**Crystals of two elements: density, Fermi velocity and mean nearest-neighbour distance**

We list below the density, Fermi velocity and mean nearest-neighbour distance of 15 crystals of two elements. None of these numbers is measured: all come from AM05+SOC calculations run in VASP 6.6.1.

```
crystal  structure  density (g/cm³)  mean Fermi velocity (×10⁵ m/s)  mean nearest-neighbour distance (Å)
TaN      rock salt            15.47                            9.45                                2.187
TiS      NiAs type             4.66                            2.78                                2.448
AlNi     CsCl type             6.07                            7.31                                2.479
TaP      rock salt            11.22                            7.09                                2.503
NbS      NiAs type             6.81                            5.32                                2.507
HfS      NiAs type            10.69                            4.73                                2.579
AlIr     CsCl type            13.65                            4.19                                2.587
TaAs     rock salt            12.07                            5.87                                2.601
AlPt     CsCl type            12.93                            9.45                                2.646
Ta3Ru        Fm-3m            16.44                            5.27                                2.764
Ta3Mo        Fm-3m            15.73                            6.00                                2.798
Ta3Nb        Fm-3m            15.04                            5.45                                2.835
NaPd         Fd-3m             6.08                            4.34                                2.842
NaAu         Fd-3m             9.43                            7.32                                2.930
NaIn         Fd-3m             4.62                            7.11                                3.180
```

The mean nearest-neighbour distance ranges from 2.187 Å for TaN up to 3.180 Å for NaIn. If we sort the crystals by Fermi velocity, their mean nearest-neighbour distance follows no clear pattern. A similar Fermi velocity does not guarantee a similar mean nearest-neighbour distance. TaP has 7.09 ×10⁵ m/s and NaIn has 7.11 ×10⁵ m/s, but their mean nearest-neighbour distances are 2.503 Å and 3.180 Å.